### A table of formation energy, volume per atom and minimum direct gap for crystals that contain lithium

Here we look at 14 crystals that contain lithium. Their formation energy, volume per atom and minimum direct gap, as listed below, are results of calculations with PBEsol, performed in VASP 6.6.1.

| crystal | structure | formation energy (eV/atom) | volume per atom (Å³) | minimum direct gap (eV) |
|---|---|---|---|---|
| Li4AsF | R-3m | -1.27 | 13.05 | 1.3 |
| Li2TaVO6 | R3 | -2.56 | 9.92 | 2.5 |
| LiF | CsCl type | -2.69 | 7.98 | 8.5 |
| Li2GeSe3 | Imm2 | -0.75 | 23.17 | 0.7 |
| BaLi2Se2 | I4/mmm | -1.57 | 22.24 | 1.5 |
| LiCd5O3F5 | R3m | -1.72 | 14.93 | 0.8 |
| Li2WPbO6 | P4/m | -1.68 | 12.00 | 0.2 |
| LiAlS2 | Pmmm | -0.89 | 21.00 | 0.5 |
| NaLiCo2O4 | C2/m | -1.47 | 8.65 | 0.9 |
| Cs2LiInCl6 | Fm-3m | -1.72 | 26.71 | 2.9 |
| Li3VO4 | I-42m | -2.42 | 10.52 | 4.1 |
| K2LiAs | P6_3/mmc | -0.41 | 28.82 | 0.4 |
| KLiI2O8 | R-3m | -0.73 | 15.98 | 2.0 |
| LiAgF2 | R-3m | -1.95 | 11.72 | 3.1 |

The table suggests an inverse connection between minimum direct gap and formation energy. Crystals with a larger minimum direct gap usually show a lower formation energy. The tendency does not hold for every pair. Compare KLiI2O8 and Li2WPbO6: KLiI2O8 has the larger minimum direct gap (2.0 eV against 0.2 eV), while its formation energy is higher (-0.73 eV/atom against -1.68 eV/atom). The minimum direct gap ranges from 0.2 eV for Li2WPbO6 to 8.5 eV for LiF.